For 7 crystals that contain oxygen, the table gives the density, effective electron mass, minimum direct gap and formation energy as calculated with TPSS. The calculations were run in VASP 6.6.1.

| crystal | structure | density (g/cm³) | electron mass (mₑ) | minimum direct gap (eV) | formation energy (eV/atom) |
|---|---|---|---|---|---|
| BaSrHfTiO6 | Pmm2 | 6.75 | 0.67 | 2.6 | -3.316 |
| BaCaZr2O6 | Amm2 | 5.17 | 0.74 | 3.8 | -3.313 |
| HfGeO4 | Cmmm | 7.78 | 0.32 | 1.6 | -2.567 |
| PbZrO3 | cubic perovskite | 7.97 | 0.27 | 2.4 | -2.502 |
| SrSO3 | P2_1/m | 3.85 | 1.01 | 4.6 | -2.174 |
| WMoO6 | P4/n | 5.52 | 0.24 | 0.5 | -1.969 |
| PbSO3 | P2_1/m | 6.50 | 0.64 | 3.4 | -1.284 |

As a general tendency, the effective electron mass and the minimum direct gap rise together: crystals whose effective electron mass is larger usually have a larger minimum direct gap. One exception is BaSrHfTiO6 compared with PbSO3: its effective electron mass is larger, 0.67 mₑ against 0.64 mₑ, but its minimum direct gap of 2.6 eV is smaller than the 3.4 eV of PbSO3. At 1.01 mₑ, the effective electron mass of SrSO3 is the largest in this set, while WMoO6 has the smallest effective electron mass, 0.24 mₑ.